The following table summarises densities of states near the Fermi level for 10 crystals that contain gallium. The values were computed in Quantum ESPRESSO at the PBEsol level. Relaxation of the structures had been carried out beforehand with PBE. The column of mean atomic mass is derived from the chemical formula alone.

```
crystal	DOS within 0.2 eV of the Fermi level (states/eV per atom)	mean atomic mass (u)
AlGaO3 (cubic perovskite)	0.5	29
V3Ga (Pm-3n)	1.9	56
Cr3Ga (Pm-3n)	0.7	56
BaGa2B2 (I4/mmm)	0.5	60
GaNi2As (Pmn2_1)	0.4	66
GaMo4P2C (P-3m1)	0.7	66
Ga2InBAs4 (P3m1)	0.1	71
YGa5Co (P4/mmm)	0.3	71
ZnGaAgAs2 (P2/m)	0.3	79
TaGaSe4 (Cmmm)	0.2	94
```

On the whole, the mean atomic mass is lower where the density of states near the Fermi level is higher, although the tendency is not strict. The tendency does not hold for GaMo4P2C compared with AlGaO3. With density of states near the Fermi level values of 0.7 states/eV per atom and 0.5 states/eV per atom, their mean atomic masses are 66 u and 29 u, so the mean atomic mass of GaMo4P2C is higher. At the ends of the range of the density of states near the Fermi level stand V3Ga (1.9 states/eV per atom) and Ga2InBAs4 (0.1 states/eV per atom).